### Maximum shift of a host atom and defect formation energy of point defects in crystals that contain tellurium

This table gives calculated maximum shift of a host atom and defect formation energy for 13 point defects in crystals that contain tellurium. All values come from rev-vdW-DF2 calculations that we run in Quantum ESPRESSO 7.5.

```
crystal      crystal structure                                                                  defect  max. shift of a host atom (Å)  defect formation energy (eV)
WMo3Te8                  P-6m2                        W-on-Mo antisite (site 2 of 2), cell of 36 atoms                            0.0                         0.577
WMo3Te6Se2                Pmm2                                        H interstitial, cell of 25 atoms                            0.1                         0.472
WMo3Te2Se6                P3m1                       Te-on-Se antisite (site 3 of 6), cell of 36 atoms                            0.1                         0.736
Sc2SnTe4                  R-3m                                            Sn vacancy, cell of 27 atoms                            0.1                         0.583
ScGe2SbTe5                P3m1                                        H interstitial, cell of 37 atoms                            0.1                         1.147
GeBi4Te7                 P-3m1                       Ge-on-Bi antisite (site 2 of 2), cell of 36 atoms                            0.2                         0.744
WTe2                  P6_3/mmc  Te vacancy, +2.4% biaxial strain in the (0001) plane, cell of 23 atoms                            0.2                         3.177
GeBiSb3Te7                P3m1                              Sb vacancy (site 3 of 3), cell of 35 atoms                            0.2                         1.576
GeBi3SbTe7                P3m1                              Te vacancy (site 3 of 7), cell of 35 atoms                            0.2                         1.538
W2Mo2Te5Se3               P3m1                              Te vacancy (site 5 of 5), cell of 35 atoms                            0.3                         2.191
NbWTe2Se2                 P3m1                                             W vacancy, cell of 23 atoms                            0.4                         2.762
Sc2Ge2Te5                P-3m1                    Te vacancy (next to 3 Ge and 3 Sc), cell of 35 atoms                            0.6                         2.489
MoTeSe                  P6_3mc                                       Mo interstitial, cell of 25 atoms                            1.2                         2.990
```

The highest defect formation energy we find is that of the Te vacancy in WTe2, 3.177 eV, and the lowest defect formation energy is that of the H interstitial in WMo3Te6Se2, 0.472 eV. Most crystals follow one pattern here: the higher the defect formation energy, the larger the maximum shift of a host atom. The trend breaks for the Te vacancy in WTe2 and the Te vacancy in Sc2Ge2Te5. Although the defect formation energy of the Te vacancy in WTe2 is higher (3.177 eV, compared with 2.489 eV for the Te vacancy in Sc2Ge2Te5), the maximum shift of a host atom of the Te vacancy in WTe2 is smaller (0.2 Å, compared with 0.6 Å).